Table of band gap and effective electron mass for crystals that contain phosphorus

Using VASP with MN15-L, band gap and effective electron mass were calculated for 8 crystals that contain phosphorus. The table gives the results. The crystal structures were relaxed beforehand with r2SCAN.

| crystal | structure | band gap (eV) | electron mass (mₑ) |
|---|---|---|---|
| AlB2AsP2 | I-4m2 | 0.95 | 0.38 |
| AlGa2AsP2 | I-4m2 | 1.70 | 0.34 |
| Al2InSbP2 | Imm2 | 0.37 | 0.33 |
| Al2InP2N | Imm2 | 1.49 | 0.21 |
| MgCdSn2P4 | I-4 | 1.81 | 0.19 |
| CaCdSn2P4 | I-4 | 1.47 | 0.17 |
| SrCdSn2P4 | I-4 | 0.97 | 0.13 |
| In3AsP2 | I-4m2 | 0.88 | 0.06 |

The band gap ranges from 0.37 eV for Al2InSbP2 to 1.81 eV for MgCdSn2P4. Within this set, the band gap cannot be read off from the effective electron mass.

These calculations say nothing about whether every crystal here can be made. Several may exist only on paper.